Calculated with PBE+D3(BJ) in VASP 6.6.1, the defect formation energy and gap between filled and empty levels of 16 point defects in crystals that contain sulfur are collected in the table below.

\begin{tabular}{lrrrr}
\hline
crystal & crystal structure & defect & defect formation energy (eV) & gap between filled and empty levels (eV) \\
\hline
CrWSe2S2 & P3m1 & Cr-on-W antisite, cell of 24 atoms & 0.367 & 0.10 \\
Sb2SeSI2 & Pmn2\_1 & S-on-Sb antisite (3-fold site), cell of 24 atoms & 1.866 & 0.09 \\
Sn3SeS5 & P3m1 & Se-on-S antisite (site 5 of 5), cell of 36 atoms & 0.282 & 0.81 \\
WMoSe2S2 & Pm & W-on-Mo antisite (next to 1 S and 5 Se), cell of 24 atoms & 0.323 & 0.80 \\
Al2SeS & P-6m2 & S interstitial, cell of 73 atoms & -1.179 & 1.26 \\
MoSeS & P-3m1 & Se-on-Mo antisite, cell of 24 atoms & 5.558 & 0.00 \\
Ga4Se3S & P3m1 & S-on-Se antisite (site 2 of 3), +2\% biaxial strain in the (0001) plane, cell of 32 atoms & -0.248 & 0.48 \\
In4TeSe2S & P3m1 & Se-on-Te antisite (site 2 of 2), cell of 48 atoms & -0.578 & 0.17 \\
PtSeS & P3m1 & H interstitial, cell of 25 atoms & 0.682 & 0.00 \\
Mo4SeS7 & Cm & Se-on-S antisite (site 2 of 7), cell of 24 atoms & 0.519 & 0.70 \\
Mo2SeS3 & P-3m1 & S vacancy (site 1 of 3), cell of 35 atoms & 3.330 & 0.00 \\
TiSn3Se4S4 & P3m1 & Se vacancy (site 3 of 4), cell of 35 atoms & 1.300 & 0.08 \\
Mo4Se7S & Pm & Mo interstitial, cell of 25 atoms & 2.596 & 0.00 \\
MoS2 & P6\_3/mmc & O interstitial, cell of 25 atoms & 1.701 & 0.70 \\
Bi4Te3S3 & C2/m & S-on-Te antisite (3-fold site), cell of 30 atoms & -0.235 & 0.35 \\
W4Se3S5 & P3m1 & Se vacancy (site 2 of 3), cell of 35 atoms & 2.795 & 0.04 \\
\hline
\end{tabular}

With 5.558 eV, the Se-on-Mo antisite in MoSeS has the highest defect formation energy listed, while the S interstitial in Al2SeS has the lowest at -1.179 eV. Crystals with a larger gap between filled and empty levels mostly have a lower defect formation energy.

Not every pair follows this. For the W-on-Mo antisite in WMoSe2S2, the gap between filled and empty levels is larger than for the Se-on-Te antisite in In4TeSe2S (0.80 eV against 0.17 eV), but the defect formation energy is higher (0.323 eV against -0.578 eV). The O interstitial in MoS2 and the Cr-on-W antisite in CrWSe2S2 also run against the trend. With 0.70 eV against 0.10 eV, the O interstitial in MoS2 has the larger gap between filled and empty levels, but its defect formation energy of 1.701 eV is higher than the 0.367 eV found for the Cr-on-W antisite in CrWSe2S2.